## Results for energy above the bulk, ionisation energy, electron affinity and layer spacing of sheets that contain sulfur

For 9 sheets that contain sulfur, the energy above the bulk, ionisation energy, electron affinity and layer spacing were calculated with PBE+D3(BJ) in the unnamed code, and the results are collected in the following table.

| crystal | form | energy above the bulk (J/m²) | ionisation energy (eV) | electron affinity (eV) | layer spacing (Å) |
|---|---|---|---|---|---|
| Au2SO4 | 2 layers | 0.326 | 5.741 | 4.37 | 4.1321 |
| SnS2 | 4 layers | 0.330 | 6.623 | 5.22 | 5.8459 |
| Cu2WS4 | 4 layers | 0.403 | 5.673 | 4.28 | 5.0795 |
| HfS2 | 4 layers | 0.422 | 6.301 | 5.23 | 5.7762 |
| Hf2Se3S | 3 layers | 0.447 | 5.559 | 5.11 | 6.0516 |
| MgAu2SiS4 | 2 layers | 0.477 | 5.317 | 3.55 | 6.9559 |
| MoS2 | 3 layers | 0.553 | 5.303 | 4.31 | 6.0135 |
| WS2 | 2 layers | 0.576 | 5.267 | 3.91 | 6.0855 |
| Sb2S3 | 3 layers | 0.576 | 5.383 | 4.16 | 5.6121 |

As a rule, though not without exceptions, the crystals with the higher ionisation energies are those with the lower energies above the bulk. An exception is provided by Sb2S3 and MoS2. The ionisation energy is higher for Sb2S3, at 5.383 eV compared with 5.303 eV, yet the energy above the bulk of Sb2S3 is higher, at 0.576 J/m² compared with 0.553 J/m².